The table collects the calculated density of states near the Fermi level, outward shift of the neighbours and maximum shift of a host atom of 13 point defects in crystals that contain hafnium, obtained with PBE as implemented in VASP.

| crystal | crystal structure | defect | DOS within 0.4 eV of the Fermi level (states/eV per atom) | mean outward shift of neighbours (Å) | max. shift of a host atom (Å) |
|---|---|---|---|---|---|
| ZrHfAl4C5 | R3m | Hf-on-Al antisite (site 2 of 4), cell of 33 atoms | 0.114 | 0.09 | 0.14 |
| HfTiSi4 | Amm2 | Si-on-Ti antisite, cell of 30 atoms | 0.268 | 0.00 | 0.08 |
| Hf2PN | R-3m | Hf vacancy, cell of 27 atoms | 0.282 | 0.13 | 0.13 |
| ZrHfTiN3 | P3m1 | Zr vacancy, cell of 23 atoms | 0.316 | 0.06 | 0.12 |
| Hf2TiN3 | P-3m1 | Hf vacancy (site 1 of 2), cell of 47 atoms | 0.323 | 0.08 | 0.11 |
| Hf2TiCN2 | Imm2 | N-on-C antisite, cell of 30 atoms | 0.323 | 0.02 | 0.04 |
| HfTaC2 | P-6m2 | C vacancy (next to 3 Hf and 2 Ta), cell of 31 atoms | 0.327 | 0.02 | 0.14 |
| HfTaAlC | P-3m1 | Al-on-Ta antisite, cell of 32 atoms | 0.339 | -0.03 | 0.04 |
| ZrHfCrN3 | P3m1 | Cr-on-Zr antisite, cell of 24 atoms | 0.371 | -0.07 | 0.13 |
| MgHfOs2C4 | P4mm | C vacancy (site 2 of 4), cell of 31 atoms | 0.407 | -0.16 | 0.17 |
| HfGa2Ag | P4/mmm | Ga vacancy, cell of 31 atoms | 0.421 | -0.05 | 0.08 |
| Mg14HfSn | Amm2 | Mg vacancy (site 7 of 7), cell of 31 atoms | 0.494 | -0.02 | 0.10 |
| Hf5Si3 | P6_3/mcm | Si vacancy, cell of 31 atoms | 0.605 | 0.00 | 0.10 |

Values of the density of states near the Fermi level range from 0.114 states/eV per atom for the Hf-on-Al antisite in ZrHfAl4C5 to 0.605 states/eV per atom for the Si vacancy in Hf5Si3. Crystals with a higher density of states near the Fermi level tend to have a smaller outward shift of the neighbours.

Counter to the trend, the Si vacancy in Hf5Si3 shows an outward shift of the neighbours of 0.00 Å, which is larger than the -0.07 Å found for the Cr-on-Zr antisite in ZrHfCrN3, even though the Si vacancy in Hf5Si3 has the higher density of states near the Fermi level (0.605 states/eV per atom against 0.371 states/eV per atom). Averaged over the 3 crystals that contain zirconium, the density of states near the Fermi level is 0.267 states/eV per atom. For the other crystals, the average is 0.379 states/eV per atom.